## Elastic constant C12 and lattice parameter c of crystals of space group P4/mbm that contain tin

For 7 crystals of space group P4/mbm that contain tin, the elastic constant C12 and lattice parameter c were calculated with PET-OMat-S, using UPET. The results are gathered in the table below.

| crystal | C12 (GPa) | c (Å) |
|---|---|---|
| Pr2SnPb2 | 76 | 4.6308 |
| Li2Sc2Sn | 48 | 4.4203 |
| Sc2Al2Sn | 92 | 4.2002 |
| La2Ni2Sn | 58 | 3.8573 |
| Ge2Sn3 | 43 | 3.6738 |
| Lu2Pd2Sn | 73 | 3.5787 |
| Sc2Ag2Sn | 63 | 3.5229 |

Knowing the elastic constant C12 of a crystal here tells us little about its lattice parameter c. Of all the crystals listed, Sc2Al2Sn has the highest elastic constant C12, at 92 GPa. The lowest elastic constant C12 belongs to Ge2Sn3, at 43 GPa.